Calculated work function and density of states near the Fermi level of films with (10-10) faces

The table that follows reports the work function and density of states near the Fermi level of 8 films with (10-10) faces, each calculated with HSE06 in the unnamed plane-wave code. The crystal structures used here had been relaxed beforehand with a different method, r2SCAN.

| crystal | crystal structure | film | work function (eV) | DOS within 0.2 eV of the Fermi level (states/eV per atom) |
|---|---|---|---|---|
| Fe2Co3Ge(10-10) | P-3m1 | 6.9 Å | 4.3 | 0.182 |
| NbS(10-10) | NiAs type | 8.5 Å | 4.2 | 0.390 |
| Ti6NO(10-10) | P-31c | 8.9 Å | 3.2 | 0.421 |
| Hf2AlN(10-10) | P6_3/mmc | 13.7 Å | 3.9 | 0.450 |
| ZrO(10-10) | P-62m | 7.6 Å | 3.5 | 0.368 |
| AuPd2Te6(10-10) | P-31m | 12.3 Å | 5.0 | 0.394 |
| Zr6ZnSb2(10-10) | P-62m | 19.8 Å | 3.6 | 0.572 |
| Ir3W(10-10) | P6_3/mmc | 9.5 Å | 5.1 | 0.430 |

Sorting the crystals by work function brings no visible order to their density of states near the Fermi level.